I ran PBE+U calculations in VASP 6.6.1 for 10 crystals of space group Fd-3m that contain oxygen. The table gives their lattice parameter a and formation energy. The mean atomic mass is not a result of the calculations. It follows from the formula.

```json
[
  {"crystal": "Co2Os2O7", "a (Å)": 10.00, "mean atomic mass (u)": 55.48, "formation energy (eV/atom)": -1.26},
  {"crystal": "V2Ir2O7", "a (Å)": 9.79, "mean atomic mass (u)": 54.39, "formation energy (eV/atom)": -1.71},
  {"crystal": "Lu2Mn2O7", "a (Å)": 9.88, "mean atomic mass (u)": 51.98, "formation energy (eV/atom)": -2.94},
  {"crystal": "Co2Sb2O7", "a (Å)": 10.16, "mean atomic mass (u)": 43.03, "formation energy (eV/atom)": -1.58},
  {"crystal": "Mn2Sb2O7", "a (Å)": 10.29, "mean atomic mass (u)": 42.31, "formation energy (eV/atom)": -1.95},
  {"crystal": "Co2Ru2O7", "a (Å)": 9.88, "mean atomic mass (u)": 39.27, "formation energy (eV/atom)": -1.28},
  {"crystal": "Y2Mn2O7", "a (Å)": 10.02, "mean atomic mass (u)": 36.33, "formation energy (eV/atom)": -2.90},
  {"crystal": "Y2V2O7", "a (Å)": 10.11, "mean atomic mass (u)": 35.61, "formation energy (eV/atom)": -3.25},
  {"crystal": "V2Ga2O7", "a (Å)": 9.69, "mean atomic mass (u)": 32.12, "formation energy (eV/atom)": -2.08},
  {"crystal": "Mg2Mn2OF6", "a (Å)": 10.11, "mean atomic mass (u)": 26.22, "formation energy (eV/atom)": -3.22}
]
```

I see no clear relation between formation energy and lattice parameter a in this table.